# Calculated maximum zone-centre phonon frequency without LO shift, density and band gap of crystals that contain oxygen

This page gives calculated maximum zone-centre phonon frequency without LO shift, density and band gap for 9 crystals that contain oxygen. The calculations were done in Quantum ESPRESSO at the WC level. The mean atomic mass is simply derived from the formula, so it does not depend on the calculations.

```
crystal         structure  max. phonon at Γ, no LO shift (cm⁻¹)  density (g/cm³)  band gap (eV)  mean atomic mass (u)
Ca3SiO              Pm-3m                                351.85              2.7            0.0                  32.9
Ca3GeO              Pm-3m                                345.18              3.4            0.0                  41.8
Ca3SnO              Pm-3m                                296.07              3.9            0.0                  51.0
ScAlO3               R-3c                                749.71              4.2            4.0                  24.0
TiGeO3   cubic perovskite                                578.11              4.9            2.0                  33.7
Ca3PbO              Pm-3m                                286.30              5.2            0.0                  68.7
ZnO           zinc blende                                385.66              5.7            0.6                  40.7
Bi2SeO2            I4/mmm                                433.78              9.6            0.4                 105.8
HgO           zinc blende                                175.66             10.2            0.0                 108.3
```

- Of all crystals in the table, ScAlO3 has the highest maximum zone-centre phonon frequency without LO shift (749.71 cm⁻¹) and HgO the lowest maximum zone-centre phonon frequency without LO shift (175.66 cm⁻¹).
- There is a rough trend that the maximum zone-centre phonon frequency without LO shift is higher where the band gap is larger.
- ZnO and Bi2SeO2 go the other way. Although the band gap of ZnO (0.6 eV) is larger than that of Bi2SeO2 (0.4 eV), the maximum zone-centre phonon frequency without LO shift of ZnO (385.66 cm⁻¹) is lower than that of Bi2SeO2 (433.78 cm⁻¹).

As is usual for WC, the band gaps here are likely smaller than measured values.